Formation energy and net spin moment per atom computed for crystals that contain sulfur

For 11 crystals that contain sulfur, the table gives the formation energy and net spin moment per atom as calculated in SIESTA at the PBE level.

```
crystal           structure  formation energy (eV/atom)  net moment per atom (μB)
Ni2SO                  R-3m                     -0.4058                      0.00
MnFeSO                   Cm                     -0.8628                      0.00
Ti2NbVS8               Pmmm                     -1.1739                      0.09
La2CoNiS6               R-3                     -1.2775                      0.12
Li8CoS6              P6_3cm                     -1.0420                      0.29
Mn3Co3S8               R-3m                     -0.5604                      0.43
In2FeS4              spinel                     -0.5163                      0.57
Sc2FeS4              spinel                     -1.5130                      0.57
LaFeS3     cubic perovskite                     -1.2351                      0.59
MnSnS3                   R3                     -0.4813                      0.60
MnAgAsS3                 Cc                     -0.2969                      0.83
```

No clear trend links the net spin moment per atom to the formation energy across these crystals. These results say nothing about whether each crystal can actually be made, and some are known only from calculations.